# Computed density of states near the Fermi level, surface energy and work function for films that contain sulfur

The table reports density of states near the Fermi level, surface energy and work function for 8 films that contain sulfur. These values were not measured but calculated, with PBEsol in Quantum ESPRESSO 7.5.

```
crystal	crystal structure	film	DOS within 0.2 eV of the Fermi level (states/eV per atom)	surface energy (J/m²)	work function (eV)
Cd2SeS(110)	P4/mmm	8.3 Å	0.14	0.35	5.1
NbVS4(010)	Cmmm	16.6 Å	0.61	0.37	5.4
NiS(001)	rock salt	14.0 Å	0.79	0.37	5.2
ScCu2PS2(100)	I4/mmm	5.5 Å	0.66	0.71	5.8
Cd3Se2S(11-20)	P-3m1	5.9 Å	0.35	0.71	5.0
Pt2TeS(010)	P2_1/m	5.7 Å	0.67	0.99	4.9
V3S4(0001)	P6_3/m	6.4 Å	0.76	1.08	4.8
TiS(11-20)	WC type	9.7 Å	0.90	2.01	3.6
```

The work function is largest for ScCu2PS2(100) (5.8 eV) and smallest for TiS(11-20) (3.6 eV). Across the table, a higher surface energy mostly coincides with a smaller work function. An exception to this tendency is provided by ScCu2PS2(100) and Cd2SeS(110): ScCu2PS2(100) has the higher surface energy of the two (0.71 J/m² against 0.35 J/m²), yet its work function (5.8 eV) is larger than that of Cd2SeS(110) (5.1 eV).